Calculated density, formation energy and volume per atom of crystals of four elements

The density, formation energy and volume per atom of 15 crystals of four elements appear in the table that follows. They come from calculations with PBE, carried out in VASP. We should add that the mean atomic mass comes from the formula of each crystal rather than from the calculations.

| crystal | mean atomic mass (u) | density (g/cm³) | formation energy (eV/atom) | volume per atom (Å³) |
|---|---|---|---|---|
| Sc2Al2SiO8 (Cm) | 23.1 | 3.43 | −3.00 | 11.168 |
| Hf4SiGe3O16 (P-43m) | 50.7 | 3.36 | −2.64 | 25.073 |
| Sr2NbSbO6 (P4/mmm) | 48.6 | 5.51 | −2.38 | 14.633 |
| HfZn2SnO6 (R3) | 52.4 | 7.36 | −2.08 | 11.821 |
| Mg4TeSe2S (Pm) | 51.9 | 3.13 | −1.18 | 27.538 |
| Ti2Nb2MoC5 (R-3m) | 43.8 | 6.81 | −0.60 | 10.671 |
| NaAgN2O4 (Cm) | 27.9 | 3.05 | −0.53 | 15.176 |
| Al4B4P3N5 (Pm) | 19.6 | 3.23 | −0.48 | 10.105 |
| RbCd2AsS (I-4m2) | 83.5 | 4.17 | −0.48 | 33.203 |
| CdPb4Te4Se (R3m) | 153.1 | 7.72 | −0.41 | 32.921 |
| VPtSiGe (Pm) | 86.7 | 9.35 | −0.39 | 15.392 |
| SrMg2FeH8 (P-3m1) | 16.7 | 2.90 | −0.38 | 9.560 |
| GaInAsP (Pm) | 72.6 | 4.80 | −0.28 | 25.133 |
| BaZrAl4Si4 (P2/m) | 44.9 | 3.55 | −0.19 | 21.012 |
| NiAgAu2Sn2 (Cmcm) | 133.0 | 11.16 | −0.08 | 19.785 |

Crystals with a larger volume per atom tend, on the whole, to have a higher mean atomic mass as well. This does not hold for every pair. Although the volume per atom of Mg4TeSe2S (27.538 Å³) is larger than that of VPtSiGe (15.392 Å³), the mean atomic mass of Mg4TeSe2S is lower: 51.9 u against 86.7 u. Compare NaAgN2O4 and VPtSiGe. Their volumes per atom are nearly equal (15.176 Å³ and 15.392 Å³), whereas the mean atomic mass is 27.9 u for the one and 86.7 u for the other. It should be borne in mind that such calculations cannot tell us whether every one of these crystals can be made. Some exist only on paper.